Computed maximum atomic spin moment, outward shift of the neighbours, defect formation energy and maximum shift of a host atom for a set of point defects in crystals that contain aluminium

Here you find 13 point defects in crystals that contain aluminium with their maximum atomic spin moment, outward shift of the neighbours, defect formation energy and maximum shift of a host atom, each calculated with PBE in VASP.

\begin{tabular}{lrrrrrr}
\hline
crystal & crystal structure & defect & max. spin moment of an atom (μB) & mean outward shift of neighbours (Å) & defect formation energy (eV) & max. shift of a host atom (Å) \\
\hline
Mg2Al3GaO8 & C2/m & Al vacancy (4-fold site), cell of 27 atoms & 0.688 & 0.19 & 11.9 & 0.26 \\
ScAlN2 & P3m1 & Sc vacancy, cell of 35 atoms & 0.446 & 0.04 & 9.6 & 0.24 \\
Sc4AlN5 & R-3m & Sc vacancy (site 2 of 2), cell of 39 atoms & 0.113 & 0.12 & 9.3 & 0.12 \\
Al2GaN3 & Cmc2\_1 & N-on-Al antisite (site 2 of 2), cell of 24 atoms & 0.164 & 0.01 & 9.0 & 0.34 \\
Al2GaInN4 & P222\_1 & Al vacancy (site 2 of 2), cell of 31 atoms & 0.472 & 0.23 & 8.8 & 0.24 \\
Al6GaBN8 & P-42m & Al vacancy (site 3 of 3), cell of 31 atoms & 0.319 & 0.38 & 6.3 & 0.59 \\
AlGaCu2O4 & P-3m1 & Cu-on-Al antisite, cell of 32 atoms & 0.754 & 0.09 & 6.2 & 0.10 \\
AlP & zinc blende & P vacancy, cell of 31 atoms & 0.037 & -0.16 & 4.4 & 0.16 \\
AlBN2 & R3m & N vacancy (next to 1 B), cell of 27 atoms & 0.243 & 0.25 & 4.3 & 0.25 \\
AlFeBi2O6 & R3 & Bi vacancy (site 1 of 2), cell of 29 atoms & 3.913 & 0.14 & 4.2 & 0.35 \\
TiAlNi6 & P4/mmm & Ti vacancy, cell of 31 atoms & 0.283 & -0.04 & 4.1 & 0.06 \\
Al3CoNi2 & Cmmm & Ni vacancy, cell of 23 atoms & 0.288 & -0.07 & 1.0 & 0.08 \\
AlCo & CsCl type & Co-on-Al antisite, cell of 32 atoms & 1.543 & 0.00 & 0.7 & 0.03 \\
\hline
\end{tabular}

In general, a larger maximum shift of a host atom goes with a larger outward shift of the neighbours in this table. The N-on-Al antisite in Al2GaN3 does not fit this tendency: its maximum shift of a host atom is larger than that of the Al vacancy in Al2GaInN4 (0.34 Å against 0.24 Å), yet its outward shift of the neighbours is smaller, 0.01 Å against 0.23 Å.

All defects are neutral, and their energies refer to atoms exchanged with the pure elements.